Listed here are 9 crystals that contain hafnium with their longitudinal speed of sound, volume per atom and bulk modulus. The values come from calculations with PET-OMat-S, run in UPET 0.3.1.

| crystal | longitudinal speed of sound (km/s) | volume per atom (Å³) | bulk modulus (GPa) |
|---|---|---|---|
| HfNiPb (half-Heusler) | 4.1 | 19.88 | 118.71 |
| ZrHfTi2Si4 (Pm) | 6.6 | 16.22 | 144.30 |
| ZrHfN (Pm) | 5.7 | 15.83 | 182.35 |
| Hf2GeN4 (Pm) | 4.8 | 15.13 | 120.63 |
| Hf3Si3N8 (P-6) | 5.8 | 13.67 | 153.52 |
| HfNbC2 (P4/mmm) | 6.9 | 11.93 | 257.75 |
| Hf3Si3N8 (R3) | 6.0 | 11.84 | 160.01 |
| ZrHf3N4 (Pm-3m) | 6.0 | 11.77 | 251.70 |
| HfMo2N3 (P-3m1) | 6.3 | 10.68 | 291.41 |

Between HfNiPb, at 118.71 GPa, and HfMo2N3, at 291.41 GPa, lie all other bulk moduli of the table. The bulk modulus and the volume per atom mostly move in opposite directions in this table. Compared with Hf3Si3N8 (P-6), ZrHfN has a higher bulk modulus, 182.35 GPa against 153.52 GPa. Even so, its volume per atom of 15.83 Å³ is larger than that of Hf3Si3N8 (P-6), 13.67 Å³. HfNiPb and Hf2GeN4 have nearly the same bulk modulus, 118.71 GPa and 120.63 GPa, but clearly different volumes per atom, 19.88 Å³ and 15.13 Å³.